Mean nearest-neighbour distance, band gap and electron affinity of films that contain phosphorus

Listed below are 8 films that contain phosphorus together with their mean nearest-neighbour distance, band gap and electron affinity. These values were obtained from calculations with PBEsol performed in SIESTA.

| crystal | crystal structure | film | mean nearest-neighbour distance (Å) | band gap (eV) | electron affinity (eV) |
|---|---|---|---|---|---|
| Cs2TiPCl(11-20) | P-6m2 | 6.4 Å | 2.957 | 0.2 | 2.4 |
| ZnSiAsP(11-20) | – | 8 Å, As at the surface | 2.321 | 0.3 | 4.7 |
| SrLi4P2(10-10) | R-3m | 6.1 Å | 2.487 | 0.3 | 2.4 |
| Ga2PN(11-20) | R3m | 5.3 Å | 2.028 | 0.7 | 4.5 |
| ZnCdPF(11-20) | P-6m2 | 8.1 Å | 2.325 | 0.9 | 4.1 |
| TlSbPBr(11-20) | R3m | 4.0 Å | 2.742 | 1.0 | 3.7 |
| RbBa2PCl2(11-20) | P-6m2 | 4.5 Å | 3.031 | 1.3 | 1.2 |
| AlP(10-10) | wurtzite | 13.5 Å | 2.348 | 1.6 | 3.9 |

The electron affinity ranged from 1.2 eV for RbBa2PCl2(11-20) to 4.7 eV for ZnSiAsP(11-20). In most cases, a larger mean nearest-neighbour distance was accompanied by a smaller electron affinity. A comparison of ZnSiAsP(11-20) and Ga2PN(11-20) gave a contrary result: ZnSiAsP(11-20) had a larger mean nearest-neighbour distance (2.321 Å, against 2.028 Å for Ga2PN(11-20)), but its electron affinity was larger (4.7 eV, against 4.5 eV).